Crystals of four elements: maximum atomic spin moment and density of states near the Fermi level

In this exercise we work with 16 crystals of four elements, whose maximum atomic spin moment and density of states near the Fermi level were computed at the TPSS level in VASP. The crystal structures used here had previously been relaxed with PBEsol.

```
crystal     structure  max. spin moment of an atom (μB)  DOS within 0.2 eV of the Fermi level (states/eV per atom)
TiSi2SnC2        P3m1                               0.3                                                        0.4
Co2Ni2SiGe       P3m1                               0.4                                                        0.7
CoRuSiGe       Pmn2_1                               0.5                                                        0.5
Al4CoCu2Ir       P4mm                               0.7                                                        0.2
Lu2AlFeO6        I4/m                               0.9                                                        0.4
Sr2TiCoO6      P4/mmm                               0.9                                                        0.4
CoRuBi2O6        C2/m                               1.0                                                        0.3
RhMoS2O2         Cmmm                               1.0                                                        0.5
SrZrFe2O6      P4/mmm                               1.1                                                        0.5
HfRuSn2O6        C2/m                               1.3                                                        0.3
HfRuPb2O6        C2/m                               1.4                                                        0.3
ZrRuPb2O6        I4mm                               1.4                                                        0.3
Sr2HfRuO6        C2/m                               1.4                                                        0.3
ZrHf2Cr2N5        R3m                               2.4                                                        0.2
Cs2InCoF6       Fm-3m                               2.5                                                        0.9
MnCoNiPt         Pmm2                               3.3                                                        0.9
```

Of all entries, MnCoNiPt shows the largest maximum atomic spin moment (3.3 μB), while TiSi2SnC2 shows the smallest (0.3 μB). No clear connection between maximum atomic spin moment and density of states near the Fermi level can be read from these values. Splitting the table helps. For the 3 crystals that contain silicon, the mean maximum atomic spin moment is 0.4 μB, and for the remaining ones it is 1.5 μB.